Crystals of three elements: density, formation energy and mean nearest-neighbour distance

For 10 crystals of three elements, the density, formation energy and mean nearest-neighbour distance were calculated with rev-vdW-DF2. The calculations were done in VASP. The table shows the results. The mean atomic mass follows from the formula alone. No calculation was needed for it.

| crystal | structure | density (g/cm³) | formation energy (eV/atom) | mean atomic mass (u) | mean nearest-neighbour distance (Å) |
|---|---|---|---|---|---|
| Re4Te5Se3 | Pm | 9.529 | 0.009 | 135 | 2.593 |
| Pt3Te2Se4 | P-3m1 | 9.654 | −0.351 | 128 | 2.596 |
| WMo3Te8 | Pm | 8.043 | −0.201 | 124 | 2.750 |
| Sb4Te3Se3 | Cm | 6.136 | −0.213 | 111 | 2.946 |
| RhSBr | Pmmn | 5.432 | −0.624 | 72 | 2.407 |
| BaSn2O3 | P4/nmm | 5.229 | −1.709 | 70 | 2.293 |
| TiPbS3 | R3m | 5.286 | −0.983 | 70 | 2.534 |
| Y2ZnS4 | spinel | 3.762 | −1.832 | 53 | 2.490 |
| InB2P3 | Fmm2 | 3.389 | 0.199 | 38 | 1.962 |
| ScHO2 | Pnma | 3.273 | −2.776 | 19 | 1.451 |

When the mean nearest-neighbour distance is larger, the density is usually higher too. The trend does not hold for Sb4Te3Se3 and Re4Te5Se3. Sb4Te3Se3 has a mean nearest-neighbour distance of 2.946 Å, while Re4Te5Se3 has 2.593 Å. However, Sb4Te3Se3 has a density of 6.136 g/cm³, which is lower than the 9.529 g/cm³ of Re4Te5Se3. Of all crystals in the table, Sb4Te3Se3 has the largest mean nearest-neighbour distance, at 2.946 Å. ScHO2 has the smallest mean nearest-neighbour distance, at 1.451 Å.